# Density, band gap and lattice parameter a for crystals of space group Pm that contain oxygen

Each of the 10 crystals of space group Pm that contain oxygen below appears with its density, band gap and lattice parameter a, computed with PW91 in SIESTA.

```json
[
  {"crystal": "ZnHgSe2O8", "density (g/cm³)": 5.7, "band gap (eV)": 1.17, "a (Å)": 4.99},
  {"crystal": "TaNbV2O10", "density (g/cm³)": 4.8, "band gap (eV)": 1.60, "a (Å)": 4.01},
  {"crystal": "BaCaTi2O6", "density (g/cm³)": 4.9, "band gap (eV)": 2.19, "a (Å)": 3.92},
  {"crystal": "ZnHgS2O8", "density (g/cm³)": 5.2, "band gap (eV)": 2.39, "a (Å)": 4.80},
  {"crystal": "TaVO5", "density (g/cm³)": 5.8, "band gap (eV)": 0.86, "a (Å)": 3.83},
  {"crystal": "KScHfSnO6", "density (g/cm³)": 5.6, "band gap (eV)": 2.37, "a (Å)": 5.15},
  {"crystal": "ZnHgSeSO8", "density (g/cm³)": 5.4, "band gap (eV)": 1.61, "a (Å)": 4.89},
  {"crystal": "TiV2WO8", "density (g/cm³)": 6.0, "band gap (eV)": 0.00, "a (Å)": 4.67},
  {"crystal": "TiIr2WO8", "density (g/cm³)": 9.3, "band gap (eV)": 0.00, "a (Å)": 4.65},
  {"crystal": "TiTa2WO8", "density (g/cm³)": 8.7, "band gap (eV)": 0.00, "a (Å)": 4.87}
]
```

Where the density is higher, the band gap is in most cases smaller. This does not hold for KScHfSnO6 and TaNbV2O10. The density of KScHfSnO6 is higher (5.6 g/cm³ against 4.8 g/cm³), while its band gap is larger (2.37 eV against 1.60 eV). For ZnHgSe2O8 and KScHfSnO6, the density is nearly identical (5.7 g/cm³, 5.6 g/cm³), while the band gap is 1.17 eV and 2.37 eV respectively. For density, the extremes are TiIr2WO8 with 9.3 g/cm³ and TaNbV2O10 with 4.8 g/cm³.

Band gaps calculated with PW91 are usually smaller than measured ones.